Effective hole mass, mean nearest-neighbour distance and band gap of crystals of space group Cmc2_1: calculated values

The effective hole mass, mean nearest-neighbour distance and band gap of 15 crystals of space group Cmc2_1 have been calculated with PBE, using VASP. The results are collected in the following table.

\begin{tabular}{lrrr}
\hline
crystal & hole mass (mₑ) & mean nearest-neighbour distance (Å) & band gap (eV) \\
\hline
Cs2TeSe2 & 1.613 & 3.037 & 0.8 \\
Cs2S3 & 3.825 & 2.642 & 1.4 \\
CsAlH4 & 0.915 & 1.892 & 2.8 \\
HfGeTe4 & 0.437 & 2.761 & 0.4 \\
K3BiS4 & 1.465 & 2.761 & 1.2 \\
Sc3BN4 & 1.149 & 1.867 & 0.8 \\
Li4SnS3O & 0.997 & 2.155 & 1.7 \\
Cd3Se2S & 0.222 & 2.625 & 0.6 \\
Si2N2O & 2.323 & 1.677 & 4.9 \\
SiSb2O5 & 2.056 & 1.838 & 2.6 \\
LaTaN2F2 & 1.737 & 2.094 & 2.3 \\
TaBiO4 & 1.445 & 2.040 & 2.5 \\
Li4ZrS3O & 1.220 & 2.161 & 2.6 \\
Zn2CdTe3 & 0.195 & 2.708 & 0.9 \\
CdPb2As2 & 0.255 & 2.862 & 0.4 \\
\hline
\end{tabular}

A tendency is seen for the mean nearest-neighbour distance to fall as the band gap rises: a larger band gap mostly goes with a smaller mean nearest-neighbour distance. Against the trend, a larger band gap is found for Li4ZrS3O than for Sc3BN4 (2.6 eV and 0.8 eV), whereas the mean nearest-neighbour distance of Li4ZrS3O is larger: 2.161 Å, compared with 1.867 Å. For Cs2TeSe2 a mean nearest-neighbour distance of 3.037 Å was obtained, the largest in the set, and for Si2N2O one of 1.677 Å, the smallest.